**Values of minimum direct gaps for crystals with the rock-salt structure**

The 14 crystals with the rock-salt structure below are listed with their minimum direct gaps, computed by PBEsol in FLEUR MaX-R8.1. Crystal structures were relaxed beforehand with r2SCAN. Unlike the other columns, the mean atomic mass requires no calculation beyond the formula.

| crystal | mean atomic mass (u) | minimum direct gap (eV) |
|---|---|---|
| MgSe | 52 | 2.5 |
| KCl | 37 | 5.0 |
| AgCl | 72 | 2.9 |
| ZnO | 41 | 2.2 |
| AgBr | 94 | 2.4 |
| BaSe | 108 | 2.1 |
| BaS | 85 | 2.3 |
| RbCl | 60 | 4.8 |
| SrS | 60 | 2.8 |
| CsF | 76 | 5.7 |
| AlN | 20 | 5.8 |
| CsCl | 84 | 4.8 |
| PbSe | 143 | 0.3 |
| LiF | 13 | 9.2 |

A larger minimum direct gap mostly goes with a lower mean atomic mass in these crystals. The trend does not hold for CsCl relative to ZnO: minimum direct gap 4.8 eV against 2.2 eV, mean atomic mass 84 u against 41 u. The crystal with the larger minimum direct gap thus has the higher mean atomic mass. Although CsF and AlN nearly agree in minimum direct gap, at 5.7 eV and 5.8 eV, their values of mean atomic mass are distinct: 76 u and 20 u. Crystals that contain selenium (3 in the table) average 1.6 eV in minimum direct gap, against 4.4 eV for the others. The minimum direct gap ranges from 0.3 eV for PbSe to 9.2 eV for LiF.